### Density of states near the Fermi level and surface energy of films with (0001) faces that contain copper

For 7 films with (0001) faces that contain copper, the density of states near the Fermi level and surface energy were calculated with PBE. The calculations were done in GPAW. The table shows the results.

```
crystal,crystal structure,film,DOS within 0.2 eV of the Fermi level (states/eV per atom),surface energy (J/m²)
Cu(0001),hcp,10.6 Å,0.350,1.247
Al3Cu2(0001),P-3m1,20.2 Å,0.313,1.116
CoCu2(0001),P-3m1,6.3 Å,1.094,1.431
CuS(0001),P6_3/mmc,13.7 Å,0.240,0.558
Al2Cu(0001),CdI2 type,18.7 Å,0.392,1.157
Cu3Sn(0001),P6_3/mmc,8.6 Å,0.283,0.872
CuAu2(0001),P-3m1,13.4 Å,0.299,0.587
```

Most crystals with a higher surface energy also show a higher density of states near the Fermi level. This does not have to hold for every pair. One exception can be seen when Cu(0001) is compared with Al2Cu(0001). Cu(0001) has the higher surface energy, 1.247 J/m² against 1.157 J/m². But its density of states near the Fermi level is lower, 0.350 states/eV per atom against 0.392 states/eV per atom. The highest density of states near the Fermi level in the table belongs to CoCu2(0001) (1.094 states/eV per atom). The lowest density of states near the Fermi level belongs to CuS(0001) (0.240 states/eV per atom).